The following 8 crystals with the half-Heusler structure were calculated with WC. The program was GPAW. The table shows their Poisson's ratio and minimum direct gap.

```
crystal  Poisson's ratio  minimum direct gap (eV)
HfNiSn             0.251                    1.102
ZrNiSn             0.254                    0.885
ScNiBi             0.253                    1.068
ScNiSb             0.239                    1.302
ScPdAs             0.341                    0.619
TiInAu             0.332                    0.759
HfInAu             0.305                    0.757
HfNiGe             0.264                    1.217
```

The Poisson's ratio reaches its maximum for ScPdAs and its minimum for ScNiSb. The two values are 0.341 and 0.239. An inverse trend is visible. Crystals with a higher Poisson's ratio mostly show a smaller minimum direct gap. Compare HfNiGe and ScNiBi. The Poisson's ratio of HfNiGe is higher, at 0.264 against 0.253. Yet its minimum direct gap is larger: 1.217 eV against 1.068 eV. On average, the Poisson's ratio is 0.252 for the 5 crystals that contain nickel, and 0.326 for the rest.